For 13 crystals that contain platinum, the following table gives the transverse speed of sound, basal-plane phonon-limited resistivity at 300 K, mean nearest-neighbour distance and shear modulus as calculated with PBEsol in the unnamed plane-wave code.

```json
[
  {"crystal": "PtRu5", "structure": "R32", "transverse speed of sound (km/s)": 3.6, "basal-plane phonon-limited resistivity at 300 K (μΩ cm)": 14.24, "mean nearest-neighbour distance (Å)": 2.6487, "shear modulus (GPa)": 184.62},
  {"crystal": "NbPtRh2", "structure": "P4/mmm", "transverse speed of sound (km/s)": 3.3, "basal-plane phonon-limited resistivity at 300 K (μΩ cm)": 15.48, "mean nearest-neighbour distance (Å)": 2.7312, "shear modulus (GPa)": 153.26},
  {"crystal": "TaPt6Mo", "structure": "P-6m2", "transverse speed of sound (km/s)": 2.4, "basal-plane phonon-limited resistivity at 300 K (μΩ cm)": 21.66, "mean nearest-neighbour distance (Å)": 2.7217, "shear modulus (GPa)": 113.49},
  {"crystal": "Nb2Al3Pt", "structure": "P6_3/mmc", "transverse speed of sound (km/s)": 3.6, "basal-plane phonon-limited resistivity at 300 K (μΩ cm)": 32.00, "mean nearest-neighbour distance (Å)": 2.6117, "shear modulus (GPa)": 108.53},
  {"crystal": "Al2PtMo", "structure": "P4/mmm", "transverse speed of sound (km/s)": 2.6, "basal-plane phonon-limited resistivity at 300 K (μΩ cm)": 21.57, "mean nearest-neighbour distance (Å)": 2.6652, "shear modulus (GPa)": 66.35},
  {"crystal": "BaGa3Pt", "structure": "I4mm", "transverse speed of sound (km/s)": 1.9, "basal-plane phonon-limited resistivity at 300 K (μΩ cm)": 21.88, "mean nearest-neighbour distance (Å)": 2.7036, "shear modulus (GPa)": 31.06},
  {"crystal": "PtRhMo2", "structure": "P4mm", "transverse speed of sound (km/s)": 2.7, "basal-plane phonon-limited resistivity at 300 K (μΩ cm)": 10.39, "mean nearest-neighbour distance (Å)": 2.6804, "shear modulus (GPa)": 103.17},
  {"crystal": "Zn3Pt", "structure": "P-6m2", "transverse speed of sound (km/s)": 2.0, "basal-plane phonon-limited resistivity at 300 K (μΩ cm)": 10.29, "mean nearest-neighbour distance (Å)": 2.6429, "shear modulus (GPa)": 44.98},
  {"crystal": "Pt2SiGe", "structure": "P4mm", "transverse speed of sound (km/s)": 2.3, "basal-plane phonon-limited resistivity at 300 K (μΩ cm)": 12.36, "mean nearest-neighbour distance (Å)": 2.4822, "shear modulus (GPa)": 69.40},
  {"crystal": "PtTe2", "structure": "CdI2 type", "transverse speed of sound (km/s)": 2.0, "basal-plane phonon-limited resistivity at 300 K (μΩ cm)": 16.95, "mean nearest-neighbour distance (Å)": 2.6959, "shear modulus (GPa)": 39.49},
  {"crystal": "PtRu2", "structure": "CdI2 type", "transverse speed of sound (km/s)": 3.3, "basal-plane phonon-limited resistivity at 300 K (μΩ cm)": 7.88, "mean nearest-neighbour distance (Å)": 2.6091, "shear modulus (GPa)": 173.40},
  {"crystal": "Ag3Pt", "structure": "I4/mmm", "transverse speed of sound (km/s)": 1.8, "basal-plane phonon-limited resistivity at 300 K (μΩ cm)": 2.55, "mean nearest-neighbour distance (Å)": 2.8249, "shear modulus (GPa)": 43.57},
  {"crystal": "Al4Pt", "structure": "I4/mmm", "transverse speed of sound (km/s)": 2.7, "basal-plane phonon-limited resistivity at 300 K (μΩ cm)": 6.61, "mean nearest-neighbour distance (Å)": 2.7326, "shear modulus (GPa)": 49.10}
]
```

- Knowing the mean nearest-neighbour distance of a crystal here tells you little about its basal-plane phonon-limited resistivity at 300 K.
- TaPt6Mo and Al4Pt are almost twins in mean nearest-neighbour distance (2.7217 Å and 2.7326 Å) but not in basal-plane phonon-limited resistivity at 300 K, where they reach 21.66 μΩ cm and 6.61 μΩ cm.
- Looking down the basal-plane phonon-limited resistivity at 300 K column, the largest value belongs to Nb2Al3Pt (32.00 μΩ cm) and the smallest to Ag3Pt (2.55 μΩ cm).